### Surface energy, work function and mean nearest-neighbour distance of films with (010) faces

Below are surface energy, work function and mean nearest-neighbour distance for 12 films with (010) faces. They come from calculations with PBEsol, carried out in the unnamed plane-wave code.

```
crystal          crystal structure    film  surface energy (J/m²)  work function (eV)  mean nearest-neighbour distance (Å)
Sc2Pt3Si2(010)                Pbam   8.7 Å                   2.03                3.81                               2.5265
CrCo2Pd3O6(010)               C2/m   4.3 Å                   1.57                4.54                               1.8797
NiPtGe2(010)                P2_1/c  11.9 Å                   1.25                4.72                               2.3845
In3Sn(010)                      Cm  11.0 Å                   0.33                3.99                               2.8370
LaAs2(010)                  P2_1/c   3.4 Å                   0.83                3.50                               2.5744
Ti2SiGe(010)                  C2/m   3.6 Å                   1.84                3.87                               2.6259
TaNbP2(010)                     Pc   4.7 Å                   2.34                4.66                               2.4828
NiCu2Ag(010)                P2_1/m   4.0 Å                   1.71                4.52                               2.4362
FeAsSe(010)                 P2_1/c  14.5 Å                   1.33                4.67                               2.2830
TaNbAsP(010)                  Imm2   6.8 Å                   2.70                4.72                               2.4985
TaNb3Ru4(010)                 Cmmm   5.9 Å                   3.27                4.51                               2.5927
Co2Pd4Si3(010)                Amm2  15.5 Å                   2.25                4.87                               2.3326
```

There is a tendency for the mean nearest-neighbour distance to go down as the work function goes up, with some exceptions. TaNbAsP(010) and CrCo2Pd3O6(010) go against this tendency. TaNbAsP(010) has the larger work function (4.72 eV against 4.54 eV), yet its mean nearest-neighbour distance is larger (2.4985 Å against 1.8797 Å). Comparing In3Sn(010) with LaAs2(010) gives one more exception. The mean nearest-neighbour distance of In3Sn(010) is larger than that of LaAs2(010) (2.8370 Å and 2.5744 Å), even though In3Sn(010) has the larger work function (3.99 eV and 3.50 eV). CrCo2Pd3O6(010) and NiCu2Ag(010) are almost equal in work function, at 4.54 eV and 4.52 eV, but clearly apart in mean nearest-neighbour distance, at 1.8797 Å and 2.4362 Å. Of all entries, Co2Pd4Si3(010) shows the largest work function (4.87 eV) and LaAs2(010) the smallest (3.50 eV).